Listed below are the formation energy, mean nearest-neighbour distance and density of 10 crystals of three elements, as calculated with PBEsol in VASP 6.6.1.

| crystal | structure | formation energy (eV/atom) | mean nearest-neighbour distance (Å) | density (g/cm³) |
|---|---|---|---|---|
| GaCuSe2 | P4/mmm | −0.26 | 2.59 | 6.8 |
| Sc4Se3N | Pm-3m | −1.44 | 2.61 | 5.0 |
| BaMg2Sb2 | Cmc2_1 | −0.70 | 2.97 | 4.7 |
| ZrTa5C6 | P-3m1 | −0.73 | 2.23 | 13.2 |
| NiHgO2 | P2_1/c | −0.60 | 1.91 | 9.5 |
| CdCO | I2_12_12_1 | 0.28 | 1.68 | 4.5 |
| LiAuSb | P-43m | −0.22 | 2.76 | 8.3 |
| HfTiO4 | Cmmm | −3.36 | 1.98 | 7.1 |
| Co6Ni5Ru3 | P3m1 | 0.10 | 2.46 | 10.1 |
| In4NiCu | I422 | −0.09 | 2.72 | 8.7 |

The mean nearest-neighbour distance is largest for BaMg2Sb2 (2.97 Å) and smallest for CdCO (1.68 Å). For these crystals, the mean nearest-neighbour distance and the density appear to be unrelated.